Crystals that contain cobalt: Poisson's ratio and transverse speed of sound

The following table collects the calculated Poisson's ratio and transverse speed of sound of 9 crystals that contain cobalt. The calculations were carried out in MACE at the MACE-MPA-0 level.

```
crystal,structure,Poisson's ratio,transverse speed of sound (km/s)
CoPt3Si8,Pmmm,0.4084,1.9
LaTaCoAu,Amm2,0.3815,1.4
CoRuSn4,P4/mmm,0.3566,1.9
HfTiCo4Ge4,Cmmm,0.3437,2.7
CoAg,P4/nmm,0.3371,2.1
Co3NiGe2,Pm,0.3319,2.8
Fe3Co2Ni,P2/m,0.3202,3.1
TaCoRu2,P4/mmm,0.3163,2.9
TiVCo2Si2,Pmn2_1,0.3007,3.8
```

Of all crystals listed, CoPt3Si8 has the highest Poisson's ratio (0.4084) and TiVCo2Si2 the lowest (0.3007). A higher transverse speed of sound goes, as a rule, with a lower Poisson's ratio. Of CoPt3Si8 and LaTaCoAu, it is CoPt3Si8 that has the higher transverse speed of sound (1.9 km/s, against 1.4 km/s for LaTaCoAu). Its Poisson's ratio, however, is higher: 0.4084 against 0.3815.